Using PET-OMat-S in UPET 0.3.1, we computed the elastic constant C44, elastic constant C13, Poisson's ratio and Young's modulus of 14 crystals that contain gallium. The table summarizes these results.

\begin{tabular}{lrrrr}
\hline
crystal & C44 (GPa) & C13 (GPa) & Poisson's ratio & Young's modulus (GPa) \\
\hline
GaCuSeS (P3m1) & 22.1 & 34.69 & 0.35 & 55 \\
Al4Ga3Sb5As2 (R3m) & 26.1 & 24.86 & 0.25 & 73 \\
AlGa4Sb2As3 (R3m) & 29.4 & 24.99 & 0.24 & 80 \\
Ga5Sb2As2P (R3m) & 30.0 & 25.97 & 0.24 & 83 \\
Ga7Sb2As2P3 (R3m) & 32.1 & 28.52 & 0.24 & 89 \\
GaCuS2 (P4/mmm) & 42.7 & 58.02 & 0.29 & 106 \\
AlGa4P5 (R3m) & 44.1 & 34.61 & 0.23 & 122 \\
Ga3As2N (I-4m2) & 57.5 & 53.77 & 0.24 & 120 \\
La2TiGaO6 (P4/mmm) & 57.5 & 114.53 & 0.32 & 193 \\
MnGa2 (P4/mmm) & 62.1 & 45.78 & 0.22 & 167 \\
Ga5In3N8 (P3m1) & 67.5 & 75.74 & 0.26 & 202 \\
Ga2RhRu (P4/mmm) & 80.2 & 133.16 & 0.31 & 219 \\
ScAlGa2N4 (P-42m) & 100.2 & 125.11 & 0.29 & 197 \\
GaRu3 (I4/mmm) & 102.7 & 178.83 & 0.37 & 183 \\
\hline
\end{tabular}

Ga2RhRu has the highest Young's modulus in the table, at 219 GPa. GaCuSeS has the lowest, at 55 GPa. A higher elastic constant C44 usually goes with a higher Young's modulus in this set.

GaRu3 and Ga5In3N8 run against this trend. GaRu3 has the higher elastic constant C44 (102.7 GPa against 67.5 GPa). Yet its Young's modulus is lower (183 GPa against 202 GPa). For the 4 crystals that contain antimony, the Young's modulus averages 81 GPa. For the others, it averages 156 GPa.